Crystals of space group C2/c that contain chlorine: density and lattice parameter a

For 6 crystals of space group C2/c that contain chlorine, this entry gives density and lattice parameter a as obtained from PET-OMat-S+D3(BJ) calculations in UPET. Mean atomic masses in the table come directly from the formulas, not from the calculations.

| crystal | mean atomic mass (u) | density (g/cm³) | a (Å) |
|---|---|---|---|
| Hg2P3Cl | 88 | 6.7 | 7.903 |
| CCl4 | 31 | 2.0 | 10.468 |
| TiCl4 | 38 | 2.5 | 11.616 |
| HfCl4 | 64 | 3.9 | 11.981 |
| ZrCl4 | 47 | 2.8 | 11.983 |
| SnCl4 | 52 | 3.2 | 12.137 |

Between Hg2P3Cl, at 7.903 Å, and SnCl4, at 12.137 Å, lie all other lattice parameters a of the table. In this set, the lattice parameter a does not follow the mean atomic mass in any recognizable way. Down one group of the periodic table, with only one element changed, the lattice parameter a does not change in one direction: TiCl4 11.616 Å, ZrCl4 11.983 Å, HfCl4 11.981 Å.